### Table of density, volume per atom and Fermi velocity: crystals of three elements

The table lists the density, volume per atom and Fermi velocity of 10 crystals of three elements, calculated with LDA in GPAW. Slightly small volumes are usual with LDA, and the densities are correspondingly slightly too high.

| crystal | structure | density (g/cm³) | volume per atom (Å³) | mean Fermi velocity (×10⁵ m/s) |
|---|---|---|---|---|
| TiCo2Sn | Heusler | 9.0 | 13.075 | 2.021 |
| TiRuSb | half-Heusler | 8.2 | 18.289 | 2.354 |
| TiMoC2 | P-3m1 | 6.8 | 10.236 | 3.054 |
| ZrTaC2 | P-6m2 | 10.3 | 11.907 | 3.224 |
| ZrTaC2 | P4/mmm | 10.7 | 11.476 | 7.407 |
| LiPtSi | half-Heusler | 8.5 | 14.934 | 8.499 |
| AlCuPt | Imm2 | 12.1 | 13.060 | 9.339 |
| InCuAu2 | P3m1 | 14.3 | 16.601 | 9.800 |
| Al2NiCu | Heusler | 6.2 | 11.875 | 10.541 |
| Li2AuPd | Heusler | 10.2 | 12.899 | 10.808 |

InCuAu2 has the highest density, 14.3 g/cm³, while Al2NiCu has the lowest, 6.2 g/cm³. Across the table, the density says little about the Fermi velocity.